Single layers: effective hole mass, band gap and effective electron mass

Below are calculated values of effective hole mass, band gap and effective electron mass for 6 single layers. The calculations used WC in FLEUR MaX-R8.1. Structures were relaxed beforehand with PBE.

| crystal | hole mass (mₑ) | band gap (eV) | electron mass (mₑ) |
|---|---|---|---|
| HfO2 | 1.68 | 4.743 | 1.433 |
| InCl | 0.68 | 2.704 | 0.339 |
| InBr | 0.48 | 2.335 | 0.277 |
| Ga2SeS | 2.85 | 1.953 | 0.186 |
| WSe2 | 0.44 | 1.547 | 0.335 |
| HfSe2 | 0.17 | 0.557 | 0.320 |

In this table, the effective hole mass tends to be larger where the band gap is larger. Compare InCl with Ga2SeS. The band gap of InCl is larger, at 2.704 eV versus 1.953 eV. Its effective hole mass, at 0.68 mₑ versus 2.85 mₑ, is smaller all the same. The largest band gap here is 4.743 eV, for HfO2. The smallest is 0.557 eV, for HfSe2. The 3 crystals that contain selenium have a mean band gap of 1.352 eV. The others have a mean of 3.261 eV.